**Crystals that contain zinc: minimum optical phonon frequency, static permittivity, mean nearest-neighbour distance and formation energy**

Here 9 crystals that contain zinc are compared by their minimum optical phonon frequency, static permittivity, mean nearest-neighbour distance and formation energy, each value calculated with PBE as implemented in VASP.

| crystal | structure | min. optical phonon at Γ (cm⁻¹) | static relative permittivity | mean nearest-neighbour distance (Å) | formation energy (eV/atom) |
|---|---|---|---|---|---|
| MgZn2O3 | Imm2 | 116 | 8 | 1.991 | -1.840 |
| Mg3ZnS4 | Cm | 79 | 7 | 2.412 | -1.261 |
| MgZnO2 | Pmc2_1 | 101 | 8 | 1.988 | -2.057 |
| ZnGeO3 | R-3 | 117 | 17 | 1.926 | -1.548 |
| CaZnCdS3 | P3m1 | 31 | 10 | 2.487 | -1.042 |
| Mg3ZnO4 | Imm2 | 165 | 10 | 2.024 | -2.365 |
| K6ZnTe4 | P6_3mc | 39 | 8 | 3.179 | -0.964 |
| MgZnTe2 | Pmc2_1 | 37 | 10 | 2.714 | -0.655 |
| MgZnO2 | Pmn2_1 | 112 | 8 | 1.990 | -2.055 |

At the top of the range stands Mg3ZnO4, with a minimum optical phonon frequency of 165 cm⁻¹. At the bottom stands CaZnCdS3, with 31 cm⁻¹. Formation energy and minimum optical phonon frequency tend to move in opposite directions here, a higher formation energy mostly coming with a lower minimum optical phonon frequency.

ZnGeO3 runs against this trend. Its formation energy is higher than that of MgZnO2 (Pmc2_1) (-1.548 eV/atom against -2.057 eV/atom), yet its minimum optical phonon frequency is higher (117 cm⁻¹ against 101 cm⁻¹). Averaged over the 5 crystals that contain oxygen, the minimum optical phonon frequency comes to 122 cm⁻¹, compared with 46 cm⁻¹ for the rest.